For 6 crystals that contain thorium I have computed the bulk modulus and volume per atom with PET-OMat-S, using UPET. The results are collected in the table below.

| crystal | structure | bulk modulus (GPa) | volume per atom (Å³) |
|---|---|---|---|
| ThBi2 | P4/nmm | 62.26 | 32.549 |
| Th3Na | Cu3Au type | 44.27 | 32.069 |
| ThAs2 | P4/nmm | 90.03 | 24.271 |
| ThPt5 | P6/mmm | 193.53 | 18.744 |
| ThAg2 | P6/mmm | 81.49 | 23.229 |
| ThSb2 | P4/nmm | 72.31 | 29.866 |

A larger volume per atom goes, in most cases, with a lower bulk modulus. Consider ThBi2 and Th3Na. The volume per atom is 32.549 Å³ for ThBi2 and 32.069 Å³ for Th3Na, so ThBi2 has the larger volume per atom. Its bulk modulus, however, is higher: 62.26 GPa, as against 44.27 GPa.